Results for crystals of space group P2/m that contain iodine: lattice parameter c, maximum zone-centre phonon frequency without LO shift, lattice parameter b and volume per atom

For 6 crystals of space group P2/m that contain iodine, the table gives the lattice parameter c, maximum zone-centre phonon frequency without LO shift, lattice parameter b and volume per atom as calculated with MACE-MPA-0+D3(BJ) in MACE.

| crystal | c (Å) | max. phonon at Γ, no LO shift (cm⁻¹) | b (Å) | volume per atom (Å³) |
|---|---|---|---|---|
| GaCuI4 | 6.9696 | 176.03 | 3.9315 | 30.3 |
| InAgI2Br2 | 7.0681 | 185.51 | 4.1402 | 31.5 |
| MnPbI2Cl2 | 7.4072 | 198.78 | 4.0107 | 32.3 |
| MgZnI4 | 7.1076 | 243.48 | 4.0741 | 32.5 |
| CuSbI4 | 7.3381 | 169.10 | 4.1078 | 34.2 |
| CdPbI4 | 7.7824 | 120.40 | 4.3620 | 38.5 |

The largest lattice parameter b in the table belongs to CdPbI4, the smallest lattice parameter b to GaCuI4. Crystals with a larger volume per atom tend to have a larger lattice parameter b as well, though not without exception. MgZnI4 and InAgI2Br2 go against this tendency: MgZnI4 has the larger volume per atom of the two (32.5 Å³ against 31.5 Å³), yet its lattice parameter b, 4.0741 Å, is smaller than that of InAgI2Br2, 4.1402 Å.